Results for films with (0001) faces: surface energy and mean nearest-neighbour distance

Below are 15 films with (0001) faces. For each, the surface energy and mean nearest-neighbour distance were calculated. The calculations used PBEsol in VASP.

| crystal | crystal structure | film | surface energy (J/m²) | mean nearest-neighbour distance (Å) |
|---|---|---|---|---|
| Na3P(0001) | P6_3/mmc | 13.2 Å | 0.35 | 2.877 |
| Li2MnO2(0001) | P-3m1 | 5.2 Å | 0.48 | 1.993 |
| Mg(0001) | R-3m | 5.2 Å | 0.67 | 3.166 |
| Te(0001) | P3_121 | 7.9 Å | 0.75 | 2.952 |
| WPb2(0001) | P6_222 | 7.6 Å | 0.77 | 2.877 |
| ZnAg3(0001) | P6_3/mmc | 4.6 Å | 0.93 | 2.763 |
| Ag(0001) | P6_3/mmc | 16.4 Å | 1.00 | 2.853 |
| Y(0001) | hcp | 11.1 Å | 1.11 | 3.429 |
| AlGaO3(0001) | R-3 | 13.3 Å | 1.12 | 1.863 |
| In2O3(0001) | R-3c | 14.6 Å | 1.22 | 2.098 |
| Gd2O3(0001) | R-3c | 7.5 Å | 1.36 | 2.182 |
| Al2O3(0001) | R-3c | 13.0 Å | 1.81 | 1.817 |
| Zr2Ta3(0001) | R-3m | 4.9 Å | 2.00 | 2.647 |
| SiO2(0001) | P3_121 | 5.5 Å | 2.39 | 1.578 |
| Si3N4(0001) | P6_3/m | 7.3 Å | 2.92 | 1.681 |

Si3N4(0001) has the highest surface energy in the table, at 2.92 J/m². Na3P(0001) has the lowest, at 0.35 J/m². Where the surface energy is higher, the mean nearest-neighbour distance is mostly smaller. Y(0001) and Li2MnO2(0001) break the tendency. With 1.11 J/m², the surface energy of Y(0001) is higher than the 0.48 J/m² of Li2MnO2(0001). Its mean nearest-neighbour distance, 3.429 Å, is larger than the 1.993 Å of Li2MnO2(0001). Y(0001) and AlGaO3(0001) have nearly the same surface energy, 1.11 J/m² and 1.12 J/m². Their mean nearest-neighbour distance differs clearly, 3.429 Å against 1.863 Å.